The table lists change in volume per atom and distance to the site's neighbours for 11 point defects in crystals that contain oxygen, all calculated at the PET-OMat-S level with UPET 0.3.1.

\begin{tabular}{lrrrr}
\hline
crystal & crystal structure & defect & change in volume (\%) & mean distance to neighbours (Å) \\
\hline
CaNi4O8 & R-3m & Ag-doped, cell of 26 atoms & 4.39 & 2.098 \\
Al2O3 & R-3 & Si-doped, cell of 40 atoms & -1.60 & 1.846 \\
SrHfO3 & I4/mcm & 12.5\% Ta & -0.56 & 2.019 \\
TiSi3O8 & P2/m & Yb-doped, cell of 48 atoms & 2.43 & 2.119 \\
CuO & P4\_2/mmc & 25\% Ag & 8.86 & 2.215 \\
Ba2NbFeO6 & Fm-3m & Ta-doped, cell of 40 atoms & -0.14 & 2.017 \\
MgZn5O6 & R3 & Al-doped, cell of 24 atoms & 0.30 & 1.814 \\
ScGaIn2O6 & R3 & Hf-doped, cell of 40 atoms & 0.33 & 2.113 \\
MgZnO2 & Cm & Mn-doped, cell of 24 atoms & 1.08 & 2.076 \\
Zr3HfO8 & I-42m & 8.33\% Bi & 1.92 & 2.279 \\
Mg2ZnCdO4 & P3m1 & 6.25\% Cl & 4.11 & 2.402 \\
\hline
\end{tabular}

At 8.86 %, the change in volume per atom of CuO with 25% Ag is the largest in the set, while Si-doped Al2O3 sits at the bottom with -1.60 %. Crystals with a larger change in volume per atom mostly have a larger distance to the site's neighbours as well, though not in every case. Compare Ag-doped CaNi4O8 with Zr3HfO8 with 8.33% Bi. The change in volume per atom of Ag-doped CaNi4O8 is 4.39 %, that of Zr3HfO8 with 8.33% Bi 1.92 %, and yet the distance to the site's neighbours of Ag-doped CaNi4O8 (2.098 Å) is smaller than that of Zr3HfO8 with 8.33% Bi (2.279 Å).